The table lists the maximum shift of a host atom, outward shift of the neighbours and defect formation energy of 8 point defects in crystals that contain carbon. All values were calculated with MACE-MPA-0+D3(BJ) in MACE.

| crystal | crystal structure | defect | max. shift of a host atom (Å) | mean outward shift of neighbours (Å) | defect formation energy (eV) |
|---|---|---|---|---|---|
| Si3CO8 | C2 | O vacancy (site 2 of 4), cell of 23 atoms | 0.59 | -0.310 | 5.21 |
| ZnCdC2O6 | R-3 | C vacancy, cell of 39 atoms | 0.21 | -0.186 | 9.07 |
| ZnCO3 | R-3c | Zn vacancy, cell of 39 atoms | 0.16 | 0.124 | 4.79 |
| K2CaC2O6 | R-3m | K vacancy, cell of 32 atoms | 0.34 | 0.128 | 3.55 |
| Al2TeC | R3m | Al vacancy (4-fold site), cell of 27 atoms | 0.29 | 0.287 | 1.64 |
| Si2SnC3 | P3m1 | Sn vacancy, cell of 23 atoms | 0.15 | -0.084 | 3.52 |
| CdCO3 | R-3c | O vacancy, cell of 29 atoms | 0.53 | -0.146 | 4.91 |
| SiC | P6_3mc | C vacancy (site 1 of 3), cell of 47 atoms | 0.08 | -0.059 | 2.71 |

The defect formation energy spans from 1.64 eV for the Al vacancy in Al2TeC to 9.07 eV for the C vacancy in ZnCdC2O6. A higher defect formation energy usually goes with a smaller outward shift of the neighbours in this table. Compare the Zn vacancy in ZnCO3 and the Sn vacancy in Si2SnC3. The Zn vacancy in ZnCO3 has the higher defect formation energy, 4.79 eV against 3.52 eV. Its outward shift of the neighbours, 0.124 Å, is still larger than the -0.084 Å of the Sn vacancy in Si2SnC3. Each defect is neutral. Its energy counts atoms as exchanged with the pure elements.